Here you find 11 point defects in crystals that contain oxygen with their maximum shift of a host atom, gap between filled and empty levels and outward shift of the neighbours, each calculated with PBEsol in VASP.

| crystal | crystal structure | defect | max. shift of a host atom (Å) | gap between filled and empty levels (eV) | mean outward shift of neighbours (Å) |
|---|---|---|---|---|---|
| Si3GeO8 | C2/m | Ge-on-Si antisite (site 2 of 2), cell of 36 atoms | 0.08 | 3.783 | 0.07 |
| Hf3TiO8 | I-42m | Ti-on-Hf antisite (8-fold site), cell of 24 atoms | 0.07 | 2.390 | -0.05 |
| HfZn2SnO6 | R3 | Sn-on-Hf antisite, cell of 40 atoms | 0.07 | 2.213 | 0.01 |
| GeSnO4 | Pmn2_1 | Sn-on-Ge antisite, cell of 24 atoms | 0.14 | 1.282 | 0.11 |
| HfO2 | P4_2/mnm | O vacancy, cell of 23 atoms | 0.05 | 1.004 | -0.01 |
| Cu2O | P4_2/nnm | O vacancy, +0.8% biaxial strain in the (001) plane, cell of 23 atoms | 0.33 | 0.886 | -0.33 |
| MoPO5 | P4/n | P-on-Mo antisite, cell of 28 atoms | 0.30 | 0.654 | -0.15 |
| La2O3 | P-3m1 | La vacancy, cell of 29 atoms | 0.90 | 0.000 | 0.33 |
| WO3 | P4/mmm | O vacancy (site 2 of 2), −1% biaxial strain in the (001) plane, cell of 31 atoms | 0.21 | 0.000 | 0.14 |
| MgZnW2O8 | P2 | Mg-on-W antisite (site 1 of 2), cell of 24 atoms | 0.18 | 0.000 | 0.12 |
| Ba2SrTi3O9 | P4mm | Ti vacancy (site 1 of 3), cell of 29 atoms | 0.14 | 0.000 | 0.10 |

You can see a tendency for the maximum shift of a host atom to be smaller where the gap between filled and empty levels is larger. The tendency breaks for the O vacancy in Cu2O and the Ti vacancy in Ba2SrTi3O9. With 0.886 eV against 0.000 eV, the gap between filled and empty levels of the O vacancy in Cu2O is larger, yet its maximum shift of a host atom (0.33 Å) is larger than that of the Ti vacancy in Ba2SrTi3O9 (0.14 Å). The Ge-on-Si antisite in Si3GeO8 likewise departs from the pattern when you set it beside the O vacancy in HfO2. Its gap between filled and empty levels is larger (3.783 eV versus 1.004 eV), but its maximum shift of a host atom is larger, with 0.08 Å against 0.05 Å.